## Films that contain germanium compared by maximum atomic spin moment and work function

These 10 films that contain germanium are listed with their maximum atomic spin moment and work function, which we calculated with PBEsol in VASP 6.6.1.

| crystal | crystal structure | film | max. spin moment of an atom (μB) | work function (eV) |
|---|---|---|---|---|
| FeGe2(101) | I4/mcm | 3.7 Å | 1.677 | 4.54 |
| Co4SiGe(010) | P2_1/m | 5.6 Å | 1.679 | 4.90 |
| LaFeGe3(100) | I4mm | 8.6 Å | 2.026 | 3.95 |
| MnAlGe(001) | P4/nmm | 11.7 Å | 2.032 | 4.62 |
| MgMn2AlGe2(001) | – | 13 Å, Al at the surface | 2.109 | 4.68 |
| Fe3Ge(111) | Cu3Au type | 4.2 Å | 2.306 | 4.81 |
| Mn2Co2SiGe(11-20) | P-6m2 | 4.0 Å | 2.650 | 4.70 |
| TiMnRhGe(110) | F-43m | 10.5 Å | 2.756 | 4.48 |
| MnNi2Ge(110) | Heusler | 8.1 Å | 3.779 | 4.64 |
| MnRh2Ge(110) | Heusler | 8.5 Å | 3.884 | 4.77 |

Knowing the maximum atomic spin moment here tells you little about the work function. Split the table: the 3 crystals that contain iron average 4.43 eV in work function, the remaining ones 4.68 eV. The work function spans from LaFeGe3(100), at 3.95 eV, to Co4SiGe(010), at 4.90 eV.